# Lattice parameter b, lattice parameter a and band gap for a set of crystals of space group P-1 that contain sulfur

We calculated lattice parameter b, lattice parameter a and band gap for 7 crystals of space group P-1 that contain sulfur. The method was PBE+D3(BJ), and the program was GPAW.

\begin{tabular}{lrrr}
\hline
crystal & b (Å) & a (Å) & band gap (eV) \\
\hline
Sb8Te10SeS & 8.39 & 8.3845 & 0.0 \\
NbSeSBr2 & 6.61 & 6.5661 & 1.2 \\
Sn3Se2S4 & 6.44 & 6.4403 & 0.9 \\
Zr3Se2S4 & 6.34 & 6.3415 & 0.4 \\
Sn3Se4S2 & 6.54 & 6.5399 & 0.6 \\
MnReS4 & 6.22 & 6.1741 & 0.7 \\
Ti2NbSnS8 & 6.57 & 6.5674 & 0.0 \\
\hline
\end{tabular}

The lattice parameter b and the lattice parameter a tend to rise together. The tendency does not hold for NbSeSBr2 and Ti2NbSnS8. NbSeSBr2 has a larger lattice parameter b (6.61 Å vs. 6.57 Å). Its lattice parameter a is nonetheless smaller (6.5661 Å vs. 6.5674 Å). For the lattice parameter b, MnReS4 marks the low end of the table and Sb8Te10SeS the high end.

Some of these crystals exist only on paper. Calculations like these cannot show which of them can be made.